This record gives calculated lattice parameter c, minimum optical phonon frequency and band gap for 7 crystals of space group I-42d. The calculations were run in the unnamed code with HISS.

```
crystal	c (Å)	min. optical phonon at Γ (cm⁻¹)	band gap (eV)
GePbP2	8.33	48.96	0.27
AgInTe2	12.74	34.37	1.39
GaCuSe2	11.03	67.94	1.97
CdSiAs2	10.92	58.80	1.97
CdGeP2	10.78	72.94	2.25
AlCuS2	10.44	83.96	3.70
GeS2	8.99	103.38	4.34
```

GeS2 came out with the highest minimum optical phonon frequency, 103.38 cm⁻¹. At the other end, AgInTe2 gave 34.37 cm⁻¹. As a rule, where the minimum optical phonon frequency was higher, the band gap was larger too. Against the tendency, GePbP2 shows a higher minimum optical phonon frequency than AgInTe2 (48.96 cm⁻¹ vs. 34.37 cm⁻¹), while its band gap is smaller (0.27 eV vs. 1.39 eV).